## Calculated density, volume per atom and band gap of crystals of space group I-4m2

The following entries cover 11 crystals of space group I-4m2. Their density, volume per atom and band gap are calculated values, obtained with MS2 in VASP 6.6.1. The mean atomic mass requires no calculation beyond the formula itself.

| crystal | density (g/cm³) | mean atomic mass (u) | volume per atom (Å³) | band gap (eV) |
|---|---|---|---|---|
| Hf2SiGeO8 | 7.332 | 48.8 | 11.05 | 5.37 |
| AlGa2As3 | 4.766 | 65.2 | 22.72 | 1.37 |
| Cd3Hg2S5 | 5.814 | 89.9 | 25.67 | 0.61 |
| Cd3Hg2Te5 | 6.628 | 137.6 | 34.48 | 0.28 |
| Cd3Hg2Se5 | 6.509 | 113.3 | 28.91 | 0.15 |
| SnPb | 9.377 | 163.0 | 28.86 | 0.00 |
| Ga5In3Sb8 | 5.641 | 104.2 | 30.67 | 0.00 |
| ScGeSbTe4 | 5.976 | 107.1 | 29.76 | 0.00 |
| VWO4 | 8.042 | 49.8 | 10.28 | 0.00 |
| Hg3Te2Se | 7.937 | 156.0 | 32.63 | 0.00 |
| TaWO4 | 10.618 | 71.5 | 11.18 | 0.00 |

The volume per atom is largest for Cd3Hg2Te5 and smallest for VWO4, the two values being 34.48 Å³ and 10.28 Å³. Crystals with a larger volume per atom tend to have a higher mean atomic mass as well, although the relation is not strict. One exception is Ga5In3Sb8: its volume per atom of 30.67 Å³ is larger than the 28.86 Å³ of SnPb, but its mean atomic mass, 104.2 u, is lower than that of SnPb, 163.0 u. Cd3Hg2Se5 and SnPb have almost the same volume per atom (28.91 Å³ and 28.86 Å³), but their mean atomic masses differ clearly: 113.3 u against 163.0 u.